Here are the minimum optical phonon frequency, mean nearest-neighbour distance and maximum zone-centre phonon frequency without LO shift for 13 crystals that contain germanium. All values were calculated with PET-MAD-S 1.6, using UPET 0.3.1.

| crystal | structure | min. optical phonon at Γ (cm⁻¹) | mean nearest-neighbour distance (Å) | max. phonon at Γ, no LO shift (cm⁻¹) |
|---|---|---|---|---|
| HfSi3Ge2N8 | Cc | 91.2 | 1.768 | 1026 |
| CaGe6N8 | Imm2 | 52.0 | 1.859 | 900 |
| ZrHfSiGeO8 | P-1 | 80.7 | 1.863 | 847 |
| TaSi2Ge2C | P3m1 | 66.1 | 2.174 | 639 |
| GeSn5C4 | R3m | 40.5 | 2.225 | 627 |
| Si5GeP8 | Pm | -110.3 | 2.242 | 545 |
| SiGe3Sn | R3m | 36.1 | 2.474 | 388 |
| W2MoSi5Ge | Cm | 159.7 | 2.583 | 422 |
| NbW3Si6Ge2 | Cm | 111.1 | 2.612 | 406 |
| Ta2GeSn | P3m1 | 96.6 | 2.676 | 227 |
| Ge2BiSb3Se8 | C222 | -144.6 | 2.818 | 177 |
| ScGeSbTe4 | I-4m2 | -117.3 | 2.948 | 191 |
| GeSn2Te2Se | P-3m1 | -51.1 | 3.012 | 153 |

The smallest mean nearest-neighbour distance belongs to HfSi3Ge2N8, at 1.768 Å. The largest belongs to GeSn2Te2Se, at 3.012 Å. There is a general tendency for the maximum zone-centre phonon frequency without LO shift to fall as the mean nearest-neighbour distance rises, though not in every case. Compare W2MoSi5Ge and SiGe3Sn: the mean nearest-neighbour distance is larger for W2MoSi5Ge (2.583 Å, against 2.474 Å), but the maximum zone-centre phonon frequency without LO shift is higher (422 cm⁻¹, against 388 cm⁻¹). In the phonon table, a negative frequency stands for an imaginary one. It means the structure is not stable in this form.